### Linear thermal expansion coefficient at 300 K and c-axis lattice thermal conductivity at 300 K across crystals of three elements

We ran PET-OMAD-S in UPET on 11 crystals of three elements. What came out is the linear thermal expansion coefficient at 300 K and c-axis lattice thermal conductivity at 300 K you see in the table.

| crystal | linear thermal expansion at 300 K (×10⁻⁶/K) | c-axis lattice thermal conductivity at 300 K (W/(m K)) |
|---|---|---|
| Al2GaAs3 (I-4m2) | 4.6 | 27 |
| CdGeAs2 (I-42d) | 4.7 | 6 |
| ZnBeS2 (P3m1) | 5.9 | 25 |
| ZnCdSe2 (P3m1) | 6.9 | 4 |
| GaAgO2 (P6_3/mmc) | 8.5 | 21 |
| Zn2TeS (R3m) | 9.7 | 9 |
| LiCoO2 (R-3m) | 12.7 | 8 |
| Sr2ZnN2 (I4/mmm) | 12.9 | 6 |
| CaCd2As2 (P-3m1) | 15.5 | 2 |
| RbTlO2 (R-3m) | 16.1 | 3 |
| Ca2AsI (R-3m) | 24.1 | 1 |

For the c-axis lattice thermal conductivity at 300 K, the two ends are Al2GaAs3 at 27 W/(m K) and Ca2AsI at 1 W/(m K). Put the linear thermal expansion coefficient at 300 K next to the c-axis lattice thermal conductivity at 300 K. Mostly, when one goes up, the other goes down. But look at GaAgO2 and CdGeAs2. GaAgO2 has the larger linear thermal expansion coefficient at 300 K, 8.5 ×10⁻⁶/K against 4.7 ×10⁻⁶/K. Yet its c-axis lattice thermal conductivity at 300 K is higher: 21 W/(m K) against 6 W/(m K). Mean c-axis lattice thermal conductivity at 300 K: 4 W/(m K) for the 3 crystals that contain cadmium, 12 W/(m K) for the others.